Using PBE in GPAW 26.7.0, we computed the density, formation energy, density of states near the Fermi level and volume per atom of 8 crystals of space group Cmm2. The table summarizes these results.

<table>
<tr><th>crystal</th><th>density (g/cm³)</th><th>formation energy (eV/atom)</th><th>DOS within 0.2 eV of the Fermi level (states/eV per atom)</th><th>volume per atom (Å³)</th></tr>
<tr><td>TiTaW2</td><td>14.8</td><td>0.01</td><td>1.2</td><td>16.75</td></tr>
<tr><td>ReMo</td><td>15.2</td><td>0.12</td><td>0.9</td><td>15.37</td></tr>
<tr><td>Ta2NbMoC4</td><td>11.0</td><td>-0.22</td><td>0.7</td><td>11.30</td></tr>
<tr><td>Nb2WMo</td><td>11.5</td><td>-0.05</td><td>0.7</td><td>16.87</td></tr>
<tr><td>TaAgW2</td><td>16.1</td><td>0.22</td><td>0.6</td><td>16.94</td></tr>
<tr><td>TaSi3Ge2C2</td><td>5.7</td><td>0.32</td><td>0.4</td><td>15.93</td></tr>
<tr><td>Zn3Cd3Te2C2</td><td>6.6</td><td>0.43</td><td>0.2</td><td>20.59</td></tr>
<tr><td>Si5Sn2Pb</td><td>4.6</td><td>0.23</td><td>0.1</td><td>26.21</td></tr>
</table>

A larger volume per atom usually goes with a lower density of states near the Fermi level in this set. The trend does not hold for TiTaW2 and Ta2NbMoC4. TiTaW2 has a volume per atom of 16.75 Å³, which is larger than the 11.30 Å³ of Ta2NbMoC4. Its density of states near the Fermi level of 1.2 states/eV per atom is still higher than the 0.7 states/eV per atom of Ta2NbMoC4. The comparison of Nb2WMo with TaSi3Ge2C2 gives another counterexample. For Nb2WMo, the volume per atom is 16.87 Å³, and for TaSi3Ge2C2, it is 15.93 Å³. Despite the larger volume per atom, Nb2WMo has a density of states near the Fermi level of 0.7 states/eV per atom, which is higher than the 0.4 states/eV per atom of TaSi3Ge2C2.